The table lists the volume per atom and density of 7 crystals of four elements, calculated with GFN1-xTB in tblite. The mean atomic mass is not a calculated result but follows from the formula.

```
crystal            volume per atom (Å³)  mean atomic mass (u)  density (g/cm³)
TiSi8SnC10 (R3m)                 11.467                    26              3.7
Al2In5As3P4 (R3m)                25.020                    70              4.6
Al4SbAs2P (Amm2)                 22.397                    51              3.8
Nb5TeSeS2 (Cm)                   17.215                    82              7.9
Al2GaInP4 (P3m1)                 22.834                    45              3.3
VW2MoS8 (Pmm2)                   16.683                    64              6.4
AlGa5As5P (Pm)                   23.405                    65              4.6
```

At 7.9 g/cm³, the density of Nb5TeSeS2 is the highest in the set. That of Al2GaInP4, 3.3 g/cm³, is the lowest. Where the density is higher, the mean atomic mass is usually higher as well. VW2MoS8 and Al2In5As3P4 run against this tendency: VW2MoS8 has the higher density (6.4 g/cm³ against 4.6 g/cm³), yet its mean atomic mass is lower (64 u against 70 u). Al2In5As3P4 is less dense than VW2MoS8 because its atoms occupy more room (25.020 Å³ against 16.683 Å³). This outweighs its heavier atoms. Crystals that contain phosphorus, 4 in number, average a density of 4.1 g/cm³. The rest average 6.0 g/cm³.